Calculations with MEAM in LAMMPS 22 Jul 2025 gave the density, elastic constant C44, elastic constant C33 and volume per atom of the 16 crystals of two elements listed here.

\begin{tabular}{lrrrr}
\hline
crystal & density (g/cm³) & C44 (GPa) & C33 (GPa) & volume per atom (Å³) \\
\hline
Fe5Ni (R-3m) & 6.888 & 23.05 & 180.2 & 13.6 \\
FePd (WC type) & 9.868 & 29.72 & 201.4 & 13.7 \\
Ni2Pd (P6\_3/mmc) & 9.697 & 34.96 & 380.6 & 12.8 \\
Co2Cu (I4/mcm) & 7.988 & 38.23 & 267.2 & 12.6 \\
ZrAg (P4/nmm) & 8.279 & 49.69 & 147.7 & 20.0 \\
Ni3Pd4 (R-3m) & 10.685 & 52.25 & 291.5 & 13.4 \\
NiPd (WC type) & 10.376 & 52.37 & 306.3 & 13.2 \\
CrNi3 (P-6m2) & 8.448 & 53.81 & 336.4 & 11.2 \\
Fe4Co3 (R3) & 8.232 & 55.15 & 342.6 & 11.5 \\
Co2Cu (CdI2 type) & 8.815 & 58.87 & 284.2 & 11.4 \\
Co2Cu (P-3m1) & 8.815 & 58.88 & 284.2 & 11.4 \\
Ni6Pd (R-3) & 9.398 & 68.54 & 341.2 & 11.6 \\
Cu4Pd (I4/m) & 10.021 & 79.04 & 193.7 & 12.0 \\
Co7Ni2 (P-31m) & 8.867 & 79.05 & 337.6 & 11.0 \\
Fe4Ni (I4/mmm) & 8.010 & 110.79 & 223.6 & 11.7 \\
Co5Pd (P4/mmm) & 9.465 & 118.76 & 313.5 & 11.7 \\
\hline
\end{tabular}

The elastic constant C44 ranged from 23.05 GPa for Fe5Ni to 118.76 GPa for Co5Pd. A higher elastic constant C44 mostly went together with a smaller volume per atom.

Compared with CrNi3, Fe4Ni had a higher elastic constant C44, 110.79 GPa against 53.81 GPa, but a larger volume per atom, 11.7 Å³ against 11.2 Å³, contrary to the tendency. Another exception was found for Cu4Pd and Fe4Co3. Although Cu4Pd had the higher elastic constant C44, at 79.04 GPa compared with 55.15 GPa for Fe4Co3, its volume per atom (12.0 Å³) was larger than that of Fe4Co3 (11.5 Å³).